Computed elastic constant C12, maximum zone-centre phonon frequency without LO shift, elastic constant C44 and Debye temperature, crystals with the rock-salt structure

The table lists the elastic constant C12, maximum zone-centre phonon frequency without LO shift, elastic constant C44 and Debye temperature of 14 crystals with the rock-salt structure, calculated with PBE in Quantum ESPRESSO.

```
crystal  C12 (GPa)  max. phonon at Γ, no LO shift (cm⁻¹)  C44 (GPa)  elastic Debye temperature (K)
SiC         174.79                                387.12      301.4                           1140
ZrC         103.36                                418.73      154.1                            697
CrN         119.52                                220.30       88.9                            649
CaO          57.58                                256.98       75.7                            647
MnS          30.56                                221.02       39.6                            392
CaS          23.90                                215.68       33.6                            452
CaSe         19.58                                169.77       26.9                            325
NaH          12.96                                494.63       22.4                            503
LiBr         17.62                                142.01       19.2                            260
CaTe         14.48                                149.47       18.5                            244
CdTe         28.78                                 70.93       14.4                            179
LiI          13.09                                118.24       14.3                            191
NaBr          9.88                                122.82        9.6                            209
NaI           7.92                                103.59        7.0                            155
```

As a tendency, the maximum zone-centre phonon frequency without LO shift is higher where the Debye temperature is higher. An exception: SiC has a higher Debye temperature than NaH (1140 K against 503 K), and still its maximum zone-centre phonon frequency without LO shift of 387.12 cm⁻¹ is lower than that of NaH, 494.63 cm⁻¹.